For 10 crystals of three elements, we calculated the mean nearest-neighbour distance and Fermi velocity with PBE, using GPAW, and gathered the results in the table.

```json
[
  {"crystal": "Sc2ZnPb (P4/mmm)", "mean nearest-neighbour distance (Å)": 2.9930, "mean Fermi velocity (×10⁵ m/s)": 3.16},
  {"crystal": "BaZrS2 (R-3m)", "mean nearest-neighbour distance (Å)": 2.7741, "mean Fermi velocity (×10⁵ m/s)": 3.90},
  {"crystal": "NiPtRu2 (P2/m)", "mean nearest-neighbour distance (Å)": 2.6651, "mean Fermi velocity (×10⁵ m/s)": 3.00},
  {"crystal": "TiRu2Mo (P4/mmm)", "mean nearest-neighbour distance (Å)": 2.6472, "mean Fermi velocity (×10⁵ m/s)": 4.21},
  {"crystal": "GaAuSe2 (P3m1)", "mean nearest-neighbour distance (Å)": 2.5194, "mean Fermi velocity (×10⁵ m/s)": 3.44},
  {"crystal": "LiMnS2 (R-3m)", "mean nearest-neighbour distance (Å)": 2.4966, "mean Fermi velocity (×10⁵ m/s)": 3.38},
  {"crystal": "Mo2AsP (P-6m2)", "mean nearest-neighbour distance (Å)": 2.4881, "mean Fermi velocity (×10⁵ m/s)": 5.43},
  {"crystal": "NbNiSi (half-Heusler)", "mean nearest-neighbour distance (Å)": 2.4545, "mean Fermi velocity (×10⁵ m/s)": 3.06},
  {"crystal": "HgRuP2 (R3m)", "mean nearest-neighbour distance (Å)": 2.3114, "mean Fermi velocity (×10⁵ m/s)": 3.73},
  {"crystal": "NbMnB2 (Amm2)", "mean nearest-neighbour distance (Å)": 2.0477, "mean Fermi velocity (×10⁵ m/s)": 2.95}
]
```

Whatever the mean nearest-neighbour distance, the Fermi velocity seems to go its own way in this table. Take NiPtRu2 and TiRu2Mo. Their mean nearest-neighbour distances are almost equal, at 2.6651 Å and 2.6472 Å, while their Fermi velocities, at 3.00 ×10⁵ m/s and 4.21 ×10⁵ m/s, are clearly different. No crystal in the table exceeds the mean nearest-neighbour distance of Sc2ZnPb, at 2.9930 Å, and none falls below that of NbMnB2, at 2.0477 Å.